Listed below are 10 crystals of space group R-3 that contain oxygen, each with its band gap and formation energy as calculated with PBE in VASP 6.6.1. Band gaps from PBE usually come out smaller than measured values. Whether every one of these crystals can be made is not something these calculations reveal, and some exist only on paper.

```
crystal,band gap (eV),formation energy (eV/atom)
KSbN2O8,2.185,-0.482
Mn3SeO6,0.000,-1.192
Li2TaVO6,1.385,-2.457
Y6MoO12,2.326,-3.316
GeSn3O8,0.566,-1.501
La3ScO6,4.034,-3.483
Mn3TeO6,0.000,-1.287
MgSiO3,5.810,-2.719
CaCdC2O6,3.373,-1.844
AlGa3O6,2.997,-2.106
```

As a rule, the formation energy tends to be lower where the band gap is larger. An exception appears with KSbN2O8 and GeSn3O8. Although KSbN2O8 has the larger band gap (2.185 eV against 0.566 eV), its formation energy of -0.482 eV/atom is higher than the -1.501 eV/atom of GeSn3O8. CaCdC2O6 and Li2TaVO6 likewise run against the tendency, since CaCdC2O6 combines a larger band gap (3.373 eV versus 1.385 eV for Li2TaVO6) with a formation energy of -1.844 eV/atom, which is higher than the -2.457 eV/atom found for Li2TaVO6. With -0.482 eV/atom, KSbN2O8 has the highest formation energy in the table, and La3ScO6 has the lowest, at -3.483 eV/atom.